### Mean nearest-neighbour distance and surface energy for a set of films that contain gallium

Below are 8 films that contain gallium with their mean nearest-neighbour distance and surface energy, as calculated using UPET with PET-OMat-S.

| crystal | crystal structure | film | mean nearest-neighbour distance (Å) | surface energy (J/m²) |
|---|---|---|---|---|
| Al3Ga2As3P2(010) | Cm | 4.0 Å | 2.354 | 0.566 |
| AlGaIn2P4(11-20) | P3m1 | 6.1 Å | 2.424 | 0.601 |
| AlGa3PN3(010) | Cm | 6.7 Å | 1.935 | 0.773 |
| Al2Ga2P3Cl3(100) | C2 | 5.1 Å | 2.375 | 0.455 |
| Al2Ga2InAs5(11-20) | R3m | 6.1 Å | 2.489 | 0.591 |
| GaFe(110) | CsCl type | 10.2 Å | 2.509 | 1.003 |
| Ga4Ni3(001) | C2/m | 9.1 Å | 2.397 | 1.077 |
| CaGaPt(010) | Pnma | 4.4 Å | 2.610 | 0.755 |

Sorting by mean nearest-neighbour distance does not bring the surface energies into any recognisable pattern.